For 12 crystals of two elements we calculated the density, maximum atomic spin moment and volume per atom with PBEsol, using VASP, and collected the results in the table below.

<table>
<tr><th>crystal</th><th>structure</th><th>density (g/cm³)</th><th>max. spin moment of an atom (μB)</th><th>volume per atom (Å³)</th></tr>
<tr><td>Gd2O3</td><td>Ia-3</td><td>7.80</td><td>6.779</td><td>15.4</td></tr>
<tr><td>Li2Eu</td><td>cubic Laves</td><td>3.46</td><td>6.741</td><td>26.6</td></tr>
<tr><td>EuO</td><td>rock salt</td><td>9.13</td><td>6.548</td><td>15.3</td></tr>
<tr><td>Fe4O5</td><td>Cmcm</td><td>6.03</td><td>3.714</td><td>9.3</td></tr>
<tr><td>Fe3Co</td><td>P4/mmm</td><td>8.57</td><td>2.520</td><td>11.0</td></tr>
<tr><td>CoO</td><td>R-3m</td><td>7.13</td><td>2.297</td><td>8.7</td></tr>
<tr><td>Fe3N</td><td>P6_322</td><td>7.79</td><td>1.960</td><td>9.7</td></tr>
<tr><td>FeW</td><td>Cmmm</td><td>14.90</td><td>1.895</td><td>13.4</td></tr>
<tr><td>Co2Ni</td><td>P4/nmm</td><td>9.42</td><td>1.646</td><td>10.4</td></tr>
<tr><td>Ta2Co</td><td>antifluorite</td><td>13.82</td><td>0.534</td><td>16.8</td></tr>
<tr><td>Ni2Cu3</td><td>R-3m</td><td>9.38</td><td>0.350</td><td>10.9</td></tr>
<tr><td>AuRh</td><td>P4/mmm</td><td>16.41</td><td>0.188</td><td>15.2</td></tr>
</table>

- As a rule, the density is lower where the maximum atomic spin moment is larger. This is a tendency, not a strict law.
- Gd2O3 and Fe4O5 go against this tendency. Gd2O3 has the larger maximum atomic spin moment of the two (6.779 μB against 3.714 μB), yet its density (7.80 g/cm³) is higher than that of Fe4O5 (6.03 g/cm³).
- If you separate the 4 crystals that contain oxygen from the others, their mean maximum atomic spin moment is 4.835 μB, against 1.979 μB for the remainder.
- The maximum atomic spin moment ranges from 0.188 μB for AuRh to 6.779 μB for Gd2O3.